For 9 crystals of space group Cm that contain oxygen, the band gap, mean nearest-neighbour distance and density were calculated with PBEsol using VASP, and the values are given below.

| crystal | band gap (eV) | mean nearest-neighbour distance (Å) | density (g/cm³) |
|---|---|---|---|
| Na4VInO6 | 2.700 | 1.980 | 3.292 |
| Mn2MoSiO7 | 0.489 | 1.766 | 4.254 |
| Zr2SiGeO8 | 3.405 | 1.814 | 4.541 |
| CdSiO3 | 0.783 | 1.799 | 5.673 |
| MgZn2Cd2O5 | 0.431 | 2.012 | 5.696 |
| HfGeN2O | 2.576 | 1.846 | 6.340 |
| LaLuY2O6 | 3.995 | 2.245 | 7.095 |
| Ba2ZrHf3Sn2O12 | 3.090 | 2.152 | 7.736 |
| ZrHf2Pb3O9 | 2.959 | 2.107 | 9.437 |

For LaLuY2O6 a mean nearest-neighbour distance of 2.245 Å was obtained, the largest in the set, and for Mn2MoSiO7 one of 1.766 Å, the smallest. A tendency is seen for the density to rise with the mean nearest-neighbour distance: a larger mean nearest-neighbour distance mostly goes with a higher density. An exception is found in Na4VInO6 and CdSiO3: the mean nearest-neighbour distance of Na4VInO6 is larger (1.980 Å against 1.799 Å), yet its density is lower (3.292 g/cm³ against 5.673 g/cm³).